# Density, elastic constant C12 and maximum zone-centre phonon frequency without LO shift of crystals of space group P-6m2: calculated values

The density, elastic constant C12 and maximum zone-centre phonon frequency without LO shift of 9 crystals of space group P-6m2 are given below. These values come from calculations with MACE-MPA-0 in MACE. One column is not a calculated result. The mean atomic mass follows from the formula of each crystal.

```json
[
  {"crystal": "CoRe6Mo", "density (g/cm³)": 18.116, "C12 (GPa)": 225.5, "mean atomic mass (u)": 159, "max. phonon at Γ, no LO shift (cm⁻¹)": 179.98},
  {"crystal": "InCu4Ag", "density (g/cm³)": 8.871, "C12 (GPa)": 207.5, "mean atomic mass (u)": 79, "max. phonon at Γ, no LO shift (cm⁻¹)": 203.30},
  {"crystal": "TaNb5N6", "density (g/cm³)": 9.296, "C12 (GPa)": 205.0, "mean atomic mass (u)": 61, "max. phonon at Γ, no LO shift (cm⁻¹)": 621.31},
  {"crystal": "NiRu5", "density (g/cm³)": 11.584, "C12 (GPa)": 187.8, "mean atomic mass (u)": 94, "max. phonon at Γ, no LO shift (cm⁻¹)": 234.49},
  {"crystal": "CuRu3", "density (g/cm³)": 11.237, "C12 (GPa)": 168.2, "mean atomic mass (u)": 92, "max. phonon at Γ, no LO shift (cm⁻¹)": 209.71},
  {"crystal": "Co2NiCu", "density (g/cm³)": 8.929, "C12 (GPa)": 162.0, "mean atomic mass (u)": 60, "max. phonon at Γ, no LO shift (cm⁻¹)": 262.40},
  {"crystal": "TiNbAlC", "density (g/cm³)": 5.198, "C12 (GPa)": 115.0, "mean atomic mass (u)": 45, "max. phonon at Γ, no LO shift (cm⁻¹)": 572.54},
  {"crystal": "TiMnFe4", "density (g/cm³)": 7.390, "C12 (GPa)": 73.2, "mean atomic mass (u)": 54, "max. phonon at Γ, no LO shift (cm⁻¹)": 281.16},
  {"crystal": "Al9Ni", "density (g/cm³)": 3.191, "C12 (GPa)": 70.2, "mean atomic mass (u)": 30, "max. phonon at Γ, no LO shift (cm⁻¹)": 306.66}
]
```

The elastic constant C12 ranges from 70.2 GPa for Al9Ni to 225.5 GPa for CoRe6Mo. So CoRe6Mo has the highest value, and Al9Ni has the lowest. A tendency appears when we sort by the elastic constant C12. As the elastic constant C12 becomes higher, the mean atomic mass mostly becomes higher. InCu4Ag and NiRu5 run against this tendency. Although InCu4Ag has the higher elastic constant C12 (207.5 GPa, compared with 187.8 GPa for NiRu5), its mean atomic mass of 79 u is lower than the 94 u of NiRu5.